Calculations with HSE06@PBE in GPAW 26.7.0 gave the ionisation energy, electron affinity and minimum direct gap of 11 films with (10-10) faces that contain sulfur. The table shows the results. Before these calculations, the structures were relaxed with a different method, r2SCAN.

| crystal | crystal structure | film | ionisation energy (eV) | electron affinity (eV) | minimum direct gap (eV) |
|---|---|---|---|---|---|
| Cd2SeS(10-10) | P6_3mc | 7.3 Å | 6.3 | 4.40 | 1.9 |
| BeS(10-10) | wurtzite | 8.9 Å | 7.0 | 2.43 | 5.3 |
| CdPbSeS(10-10) | P6_3mc | 3.6 Å | 5.6 | 3.51 | 2.4 |
| Mg2SnS3(10-10) | P-3m1 | 16.4 Å | 4.4 | 2.93 | 1.5 |
| Mg3Se2S(10-10) | P-3m1 | 6.6 Å | 4.9 | 3.15 | 1.8 |
| CdS(10-10) | NiAs type | 6.6 Å | 6.2 | 4.65 | 1.6 |
| MgCd5SeS5(10-10) | P31m | 6.2 Å | 6.7 | 3.68 | 3.1 |
| MgS(10-10) | wurtzite | 3.5 Å | 7.1 | 2.46 | 4.8 |
| ZnS(10-10) | wurtzite | 9.8 Å | 6.8 | 3.33 | 3.5 |
| ZnPbSeS(10-10) | P6_3mc | 3.4 Å | 5.8 | 3.58 | 2.4 |
| KBiS2(10-10) | R-3m | 7.2 Å | 5.1 | 4.05 | 1.1 |

BeS(10-10) has the largest minimum direct gap in the table, 5.3 eV. KBiS2(10-10) has the smallest, 1.1 eV. There is a trend between the ionisation energy and the minimum direct gap. Crystals with a higher ionisation energy mostly show a larger minimum direct gap. An exception is CdS(10-10). Its ionisation energy of 6.2 eV is higher than the 5.6 eV of CdPbSeS(10-10). Its minimum direct gap of 1.6 eV is smaller than the 2.4 eV of CdPbSeS(10-10).